Each row holds one of 17 crystals that contain cobalt, with its Fermi velocity and maximum atomic spin moment as calculated by PBEsol in VASP 6.6.1.

```
crystal,structure,mean Fermi velocity (×10⁵ m/s),max. spin moment of an atom (μB)
TaCoNiRu,F-43m,1.68,1.567
ZnCo,CsCl type,2.10,0.653
Mn2FeCo,Immm,2.29,2.127
AlCo2Rh,Immm,2.40,1.582
Mn2FeCo,P4/mmm,2.43,2.315
CoCuAgBi,P3m1,2.51,1.044
TaVCo2,P4/mmm,2.51,0.313
CoNi2Cu,P3m1,2.58,1.625
ScZrMnCo,P4mm,2.67,1.071
TiMnCo2,Heusler,2.85,2.995
CoNiRu2,P3m1,3.06,1.407
Co3Pd,Imm2,3.31,1.743
CoPdSiGe,P4mm,3.37,0.070
ZrCo,CsCl type,3.85,0.476
CoRhRu,P3m1,3.89,1.328
ZnCo2As,Heusler,4.15,0.670
TlFeCo2,Heusler,5.13,2.829
```

The table's highest Fermi velocity belongs to TlFeCo2 (5.13 ×10⁵ m/s), its lowest to TaCoNiRu (1.68 ×10⁵ m/s). We see no clear link between the Fermi velocity and the maximum atomic spin moment across this table. Co3Pd and CoPdSiGe match closely in Fermi velocity (3.31 ×10⁵ m/s against 3.37 ×10⁵ m/s) and still differ clearly in maximum atomic spin moment (1.743 μB against 0.070 μB).